Calculated defect formation energy and density of states near the Fermi level of point defects in crystals that contain nickel

What follows is a table of 11 point defects in crystals that contain nickel. The defect formation energy and density of states near the Fermi level given for each were calculated in GPAW with r2SCAN.

| crystal | crystal structure | defect | defect formation energy (eV) | DOS within 0.4 eV of the Fermi level (states/eV per atom) |
|---|---|---|---|---|
| CoNi | R-3m | Co-on-Ni antisite, cell of 32 atoms | 0.0 | 0.96 |
| TlNi2S2 | I4/mmm | Tl vacancy, cell of 24 atoms | 0.5 | 0.94 |
| Fe3Ni | Cu3Au type | Fe-on-Ni antisite, cell of 32 atoms | 0.4 | 0.88 |
| Al5Ni | P2/m | Ni-on-Al antisite (next to 10 Al and 2 Ni), cell of 36 atoms | -0.1 | 0.35 |
| Al4NiRhRu2 | Pmm2 | Rh vacancy, cell of 31 atoms | 2.6 | 0.33 |
| Al3NiCuPt | P4mm | Pt vacancy, cell of 23 atoms | 1.4 | 0.27 |
| Al5Ni4Cu | P4/m | Al-on-Ni antisite, cell of 30 atoms | 1.8 | 0.27 |
| CoNi3Si8 | I4/mmm | Si-on-Ni antisite (site 1 of 2), cell of 24 atoms | 4.0 | 0.27 |
| CoNiSi4 | R-3m | Si-on-Ni antisite, cell of 24 atoms | 3.5 | 0.23 |
| CoNiPtSi6 | P3m1 | Ni vacancy, cell of 35 atoms | 2.9 | 0.22 |
| Co3NiSi8 | Pm-3m | Si-on-Co antisite, cell of 24 atoms | 3.1 | 0.22 |

It is useful to split the table. The 4 crystals that contain silicon average 0.24 states/eV per atom in density of states near the Fermi level, while the others average 0.57 states/eV per atom. On the whole, the density of states near the Fermi level is lower where the defect formation energy is higher. This is a tendency, not a strict law. The Si-on-Ni antisite in CoNi3Si8 is an exception: its defect formation energy is higher than that of the Ni vacancy in CoNiPtSi6 (4.0 eV against 2.9 eV), yet its density of states near the Fermi level is higher, 0.27 states/eV per atom against 0.22 states/eV per atom. The Tl vacancy in TlNi2S2 and the Ni-on-Al antisite in Al5Ni also do not follow the tendency. With 0.5 eV, the defect formation energy of the Tl vacancy in TlNi2S2 is higher than the -0.1 eV of the Ni-on-Al antisite in Al5Ni, while the density of states near the Fermi level of the Tl vacancy in TlNi2S2, 0.94 states/eV per atom, is higher than that of the Ni-on-Al antisite in Al5Ni, 0.35 states/eV per atom. Each defect is taken as neutral, and its energy is given for exchange of atoms with the pure elements.